A look at band gap, effective electron mass and density in crystals of space group Cmcm

Using VASP 6.6.1 and r2SCAN, we calculated the band gap, effective electron mass and density for 9 crystals of space group Cmcm, and the table shows the results.

| crystal | band gap (eV) | electron mass (mₑ) | density (g/cm³) |
|---|---|---|---|
| CsCaI3 | 4.0 | 0.66 | 4.095 |
| Hf3N2O3 | 3.8 | 1.25 | 9.206 |
| CsAu2Cl3 | 2.2 | 0.69 | 5.757 |
| NaBr | 4.5 | 0.35 | 3.056 |
| Ta3N5 | 1.6 | 0.45 | 9.902 |
| KAuS | 2.4 | 0.48 | 5.387 |
| AgC2N3 | 3.2 | 0.43 | 3.394 |
| MgZr2O5 | 4.9 | 1.55 | 4.418 |
| Li2AgBi | 0.4 | 0.20 | 6.296 |

MgZr2O5 has the largest band gap in the table, at 4.9 eV, and Li2AgBi the smallest, at 0.4 eV. There is a clear tendency here for a higher density to come with a smaller band gap. The trend does not hold for Hf3N2O3 and CsAu2Cl3. With 9.206 g/cm³ against 5.757 g/cm³, Hf3N2O3 is the one whose density is higher, but its band gap is larger (3.8 eV against 2.2 eV).